# Computed maximum shift of a host atom, density of states near the Fermi level and outward shift of the neighbours of selected tin vacancies

We report calculated maximum shift of a host atom, density of states near the Fermi level and outward shift of the neighbours for 8 tin vacancies. Calculations used PBE in Quantum ESPRESSO 7.5.

<table>
<tr><th>crystal</th><th>crystal structure</th><th>defect</th><th>max. shift of a host atom (Å)</th><th>DOS within 0.4 eV of the Fermi level (states/eV per atom)</th><th>mean outward shift of neighbours (Å)</th></tr>
<tr><td>SnP</td><td>rock salt</td><td>Sn vacancy, cell of 31 atoms</td><td>0.10</td><td>0.4</td><td>0.096</td></tr>
<tr><td>MnAuSn</td><td>half-Heusler</td><td>Sn vacancy, cell of 23 atoms</td><td>0.02</td><td>0.4</td><td>-0.024</td></tr>
<tr><td>Ta6InSn</td><td>Pm-3</td><td>Sn vacancy, cell of 31 atoms</td><td>0.10</td><td>1.2</td><td>-0.087</td></tr>
<tr><td>LiScSn</td><td>half-Heusler</td><td>Sn vacancy, cell of 23 atoms</td><td>0.25</td><td>0.4</td><td>-0.254</td></tr>
<tr><td>TiSnSeS3</td><td>Ima2</td><td>Sn vacancy, cell of 23 atoms</td><td>2.14</td><td>0.2</td><td>-0.330</td></tr>
<tr><td>SiSn</td><td>R3m</td><td>Sn vacancy (next to 1 Si and 3 Sn), cell of 31 atoms</td><td>0.62</td><td>0.3</td><td>-0.475</td></tr>
<tr><td>GeSn</td><td>zinc blende</td><td>Sn vacancy, cell of 31 atoms</td><td>0.51</td><td>0.3</td><td>-0.506</td></tr>
<tr><td>SiGe4Sn3</td><td>P3m1</td><td>Sn vacancy (site 1 of 3), cell of 31 atoms</td><td>0.63</td><td>0.3</td><td>-0.552</td></tr>
</table>

Among the listed crystals, outward shift of the neighbours is largest for the Sn vacancy in SnP (0.096 Å) and smallest for the Sn vacancy in SiGe4Sn3 (-0.552 Å). The data show a general trend of outward shift of the neighbours falling with increasing maximum shift of a host atom. The Sn vacancy in TiSnSeS3 deviates from this trend: its maximum shift of a host atom (2.14 Å) exceeds that of the Sn vacancy in GeSn (0.51 Å), yet its outward shift of the neighbours (-0.330 Å) is larger than that of the Sn vacancy in GeSn (-0.506 Å).